The table below lists the gap between filled and empty levels, outward shift of the neighbours and maximum shift of a host atom of 10 point defects in crystals that contain oxygen, calculated with PBE in the unnamed code.

```
crystal     crystal structure                                      defect  gap between filled and empty levels (eV)  mean outward shift of neighbours (Å)  max. shift of a host atom (Å)
SiO2                   C222_1   O vacancy (site 3 of 3), cell of 35 atoms                                     5.369                                -0.305                            0.7
MgZn3Cd2O6                 Cm   O vacancy (site 1 of 6), cell of 35 atoms                                     1.454                                -0.139                            0.4
YAlO3                    Pnma          Al-on-Y antisite, cell of 40 atoms                                     4.909                                -0.086                            0.5
AlGaIn2O6               P-6m2         Al-on-Ga antisite, cell of 40 atoms                                     1.718                                -0.056                            0.1
SnO2                 P4_2/mnm                 O vacancy, cell of 23 atoms                                     0.927                                -0.044                            0.1
Ag2O3                    Fdd2                Ag vacancy, cell of 29 atoms                                     0.000                                -0.030                            0.3
NbAlO4                   C2/m   O vacancy (site 1 of 4), cell of 35 atoms                                     1.225                                -0.019                            0.1
Li2ZnSeO               P4/mmm         Zn-on-Li antisite, cell of 40 atoms                                     0.000                                -0.018                            0.1
Mg3Zn2O5                 R-3m  Mg vacancy (site 2 of 2), cell of 39 atoms                                     0.000                                 0.137                            0.2
K2TaNbO6               P4/mmm  O vacancy (next to 2 Nb), cell of 39 atoms                                     0.000                                 0.210                            0.2
```

- At the top of the range for outward shift of the neighbours was the O vacancy in K2TaNbO6 with 0.210 Å. At the bottom was the O vacancy in SiO2 with -0.305 Å.
- There was a general trend in the table for the gap between filled and empty levels to be smaller when the outward shift of the neighbours was larger.
- The trend did not hold for the Al-on-Y antisite in YAlO3 and the O vacancy in MgZn3Cd2O6: the Al-on-Y antisite in YAlO3 had the larger outward shift of the neighbours (-0.086 Å, against -0.139 Å for the O vacancy in MgZn3Cd2O6), but its gap between filled and empty levels, 4.909 eV, was larger than that of the O vacancy in MgZn3Cd2O6, 1.454 eV.